Point defects in crystals that contain nitrogen: substitution energy and density of states near the Fermi level

The table lists substitution energy and density of states near the Fermi level for 11 point defects in crystals that contain nitrogen, calculated with PBEsol in Quantum ESPRESSO.

```json
[
  {"crystal": "Zr2Ti3N5", "crystal structure": "R-3m", "defect": "Bi-doped, cell of 40 atoms", "substitution energy (eV)": 8.02, "DOS within 0.4 eV of the Fermi level (states/eV per atom)": 0.4},
  {"crystal": "Zr3CN2", "crystal structure": "P-3m1", "defect": "Sn-doped, cell of 24 atoms", "substitution energy (eV)": 5.85, "DOS within 0.4 eV of the Fermi level (states/eV per atom)": 0.3},
  {"crystal": "TiN", "crystal structure": "rock salt", "defect": "Cl-doped, cell of 32 atoms", "substitution energy (eV)": 4.01, "DOS within 0.4 eV of the Fermi level (states/eV per atom)": 0.4},
  {"crystal": "TaNbCN", "crystal structure": "P3m1", "defect": "Se-doped, cell of 36 atoms", "substitution energy (eV)": 3.96, "DOS within 0.4 eV of the Fermi level (states/eV per atom)": 0.4},
  {"crystal": "Ti2N", "crystal structure": "P4_2/mnm", "defect": "C-doped, cell of 24 atoms", "substitution energy (eV)": 2.23, "DOS within 0.4 eV of the Fermi level (states/eV per atom)": 0.5},
  {"crystal": "VFeN2", "crystal structure": "P-4m2", "defect": "W-doped, cell of 32 atoms", "substitution energy (eV)": 1.73, "DOS within 0.4 eV of the Fermi level (states/eV per atom)": 0.8},
  {"crystal": "TiVCN", "crystal structure": "R3m", "defect": "Hf-doped, cell of 28 atoms", "substitution energy (eV)": 0.39, "DOS within 0.4 eV of the Fermi level (states/eV per atom)": 0.4},
  {"crystal": "ScN", "crystal structure": "rock salt", "defect": "Ti-doped, cell of 32 atoms", "substitution energy (eV)": 0.04, "DOS within 0.4 eV of the Fermi level (states/eV per atom)": 0.1},
  {"crystal": "Zr2InN", "crystal structure": "P6_3/mmc", "defect": "Ge-doped, cell of 32 atoms", "substitution energy (eV)": -0.15, "DOS within 0.4 eV of the Fermi level (states/eV per atom)": 0.4},
  {"crystal": "WN", "crystal structure": "WC type", "defect": "O-doped, cell of 36 atoms", "substitution energy (eV)": -0.23, "DOS within 0.4 eV of the Fermi level (states/eV per atom)": 0.5},
  {"crystal": "Nb2CN", "crystal structure": "Amm2", "defect": "O-doped, cell of 24 atoms", "substitution energy (eV)": -2.79, "DOS within 0.4 eV of the Fermi level (states/eV per atom)": 0.4}
]
```

The substitution energy does not follow the density of states near the Fermi level in any clear way here. The 3 crystals that contain zirconium have a mean substitution energy of 4.57 eV, the others one of 1.17 eV.

The energies given are for neutral defects, taking the pure elements as the source and sink of atoms.